Calculated mean nearest-neighbour distance and band gap for single layers that contain sulfur

The table lists mean nearest-neighbour distance and band gap for 12 single layers that contain sulfur, all calculated with LDA in VASP 6.6.1.

```
crystal     mean nearest-neighbour distance (Å)  band gap (eV)
ZnIn2S4                                  2.3978          0.000
TaMoSe3S                                 2.4602          0.000
NbS2                                     2.4598          0.000
GeBiSbS4                                 2.6421          0.000
TaS2                                     2.4489          0.000
FeS                                      2.1328          0.000
Fe4SeS3                                  2.1453          0.000
MnC2S2N2                                 1.4077          0.000
HfMoS4                                   2.4212          0.000
Sn8Te3Se4S                               2.7389          0.456
PtSnSe2S2                                2.4515          0.661
W3SeS5                                   2.4028          1.894
```

At the top of the range in mean nearest-neighbour distance stood Sn8Te3Se4S with 2.7389 Å, and at the bottom MnC2S2N2 with 1.4077 Å. The data gave no sign of a clear link between mean nearest-neighbour distance and band gap. HfMoS4 and W3SeS5 had nearly the same mean nearest-neighbour distance (2.4212 Å and 2.4028 Å) but clearly different band gap: 0.000 eV against 1.894 eV.